For 15 point defects in crystals that contain bromine, the table gives the distance to the site's neighbours, change in volume per atom and maximum gap near the Fermi level as calculated with PBE+D3(BJ) using VASP 6.6.1.

| crystal | crystal structure | defect | mean distance to neighbours (Å) | change in volume (%) | max. gap near the Fermi level (eV) |
|---|---|---|---|---|---|
| Mg2IBr3 | P3m1 | 11.1% S | 2.44 | -1.345 | 3.11 |
| CdHgBr4 | P-4m2 | Al-doped, +2% biaxial strain in the (001) plane, cell of 24 atoms | 2.35 | -2.429 | 1.45 |
| Bi2BrClO2 | Imma | Cd-doped, cell of 24 atoms | 2.40 | -0.549 | 2.53 |
| BeBr2 | Ibam | Sb-doped, cell of 30 atoms | 2.83 | 8.620 | 1.91 |
| BiBr3 | P-31m | 16.7% Te | 3.02 | -0.606 | 1.21 |
| BiSbSe2Br2 | P2_1/m | S-doped, cell of 24 atoms | 2.62 | -0.878 | 1.28 |
| MgCdI2Br2 | Pmm2 | Se-doped, cell of 24 atoms | 2.60 | -1.712 | 1.88 |
| MgBr2 | CdI2 type | 25% In, −0.5% biaxial strain in the (0001) plane | 2.84 | 2.328 | 1.86 |
| AuBr | P4_2/ncm | 12.5% Cd, +1.2% biaxial strain in the (001) plane | 2.94 | 3.202 | 0.50 |
| NiBr2 | R-3m | 14.3% In | 2.69 | 3.399 | 0.77 |
| In2PBr | Pmn2_1 | Cl-doped, cell of 32 atoms | 2.63 | -1.287 | 0.26 |
| SnPb2I4Br2 | P3m1 | S-doped, cell of 36 atoms | 2.78 | -1.523 | 1.97 |
| LuScBr2O2 | P4mm | Te-doped, cell of 24 atoms | 3.37 | 2.342 | 2.08 |
| BiSBr | Pnma | Sn-doped, cell of 24 atoms | 2.75 | -0.086 | 1.17 |
| TiBr4 | C2/c | 12.5% S | 2.19 | -2.207 | 0.50 |

At 8.620 %, the change in volume per atom of Sb-doped BeBr2 is the largest in the table. That of Al-doped CdHgBr4, at -2.429 %, is the smallest. The change in volume per atom and the distance to the site's neighbours mostly rise together across the table. Compared with BiBr3 with 16.7% Te, NiBr2 with 14.3% In has the larger change in volume per atom (3.399 % against -0.606 %) and still the smaller distance to the site's neighbours (2.69 Å against 3.02 Å).